**Densities of states near the Fermi level of crystals of space group Immm that contain silicon**

For 6 crystals of space group Immm that contain silicon, we calculated the densities of states near the Fermi level with PBE as implemented in ABINIT 10.8.3. Structural relaxation was carried out earlier with a separate method, PBEsol. The column for mean atomic mass is derived from the formula, not from the calculations.

```json
[
  {"crystal": "TaVSi2", "DOS within 0.2 eV of the Fermi level (states/eV per atom)": 0.579, "mean atomic mass (u)": 72},
  {"crystal": "Ba3Al2Si2", "DOS within 0.2 eV of the Fermi level (states/eV per atom)": 0.509, "mean atomic mass (u)": 75},
  {"crystal": "TiTaSi2", "DOS within 0.2 eV of the Fermi level (states/eV per atom)": 0.477, "mean atomic mass (u)": 71},
  {"crystal": "TaNbSi2", "DOS within 0.2 eV of the Fermi level (states/eV per atom)": 0.468, "mean atomic mass (u)": 83},
  {"crystal": "ZrTaSi2", "DOS within 0.2 eV of the Fermi level (states/eV per atom)": 0.454, "mean atomic mass (u)": 82},
  {"crystal": "HfTaSi2", "DOS within 0.2 eV of the Fermi level (states/eV per atom)": 0.403, "mean atomic mass (u)": 104}
]
```

The density of states near the Fermi level mostly decreases as the mean atomic mass increases, so a higher mean atomic mass usually means a lower density of states near the Fermi level. The tendency does not hold for TaVSi2 and TiTaSi2. Although TaVSi2 has a higher mean atomic mass, 72 u compared with 71 u, its density of states near the Fermi level of 0.579 states/eV per atom is higher than the 0.477 states/eV per atom of TiTaSi2.